**Debye temperature, maximum zone-centre phonon frequency without LO shift, Poisson's ratio and bulk modulus of crystals of three elements**

This table gives Debye temperature, maximum zone-centre phonon frequency without LO shift, Poisson's ratio and bulk modulus for 15 crystals of three elements. They were computed in UPET 0.3.1 at the PET-OMAD-S level.

| crystal | elastic Debye temperature (K) | max. phonon at Γ, no LO shift (cm⁻¹) | Poisson's ratio | bulk modulus (GPa) |
|---|---|---|---|---|
| LiSnSb (Cmc2_1) | 184 | 244.19 | 0.325 | 36.31 |
| TlCu2S2 (I4/mmm) | 207 | 285.92 | 0.324 | 48.17 |
| Si3Ge9Sn4 (P3m1) | 280 | 366.95 | 0.276 | 58.03 |
| Ga4SbAs3 (P-43m) | 295 | 245.11 | 0.252 | 60.06 |
| BaGa3Pt (I4mm) | 214 | 185.93 | 0.324 | 66.64 |
| GeSnS2 (P4/mmm) | 286 | 163.94 | 0.319 | 68.19 |
| LiIn2Rh (Heusler) | 276 | 334.69 | 0.328 | 97.79 |
| InTlN2 (Cm) | 290 | 543.26 | 0.335 | 115.17 |
| Pt2BrN (P-4m2) | 195 | 716.87 | 0.398 | 121.71 |
| SrTiO3 (cubic perovskite) | 675 | 519.61 | 0.234 | 173.97 |
| WSiGe (I4mm) | 503 | 356.51 | 0.195 | 199.82 |
| TaSi2C3 (I-4m2) | 521 | 803.72 | 0.326 | 206.77 |
| InBN2 (I-42d) | 663 | 814.55 | 0.270 | 221.56 |
| HfTiC2 (Cm) | 611 | 700.21 | 0.233 | 245.57 |
| HfTaC2 (P-6m2) | 492 | 709.90 | 0.254 | 264.36 |

Of all entries, HfTaC2 has the highest bulk modulus (264.36 GPa) and LiSnSb the lowest (36.31 GPa). Across the table, the bulk modulus tends to be higher in crystals whose maximum zone-centre phonon frequency without LO shift is higher. The tendency does not hold for TlCu2S2 and GeSnS2. Although the maximum zone-centre phonon frequency without LO shift of TlCu2S2, 285.92 cm⁻¹, is higher than that of GeSnS2, 163.94 cm⁻¹, its bulk modulus of 48.17 GPa is lower than the 68.19 GPa of GeSnS2.